The table lists formation energy and band gap for 6 crystals of space group Fmm2. All values were calculated with PBE in SIESTA.

| crystal | formation energy (eV/atom) | band gap (eV) |
|---|---|---|
| TaWMo | −0.0777 | 0.0 |
| Mg2Zn2Te3Se | −0.6854 | 1.5 |
| Ta10Si3Ge3 | −0.4305 | 0.0 |
| MnFe2NiB2 | −0.3345 | 0.0 |
| Mg2Hg2Te3Se | −0.6036 | 0.7 |
| Mg2Cd2Te3Se | −0.7033 | 1.4 |

Sorting by the formation energy roughly sorts the crystals by the band gap in reverse. One exception involves Mg2Zn2Te3Se and Mg2Cd2Te3Se. Of the two, Mg2Zn2Te3Se has the higher formation energy, −0.6854 eV/atom to −0.7033 eV/atom. Its band gap, at 1.5 eV, is larger than the 1.4 eV of Mg2Cd2Te3Se.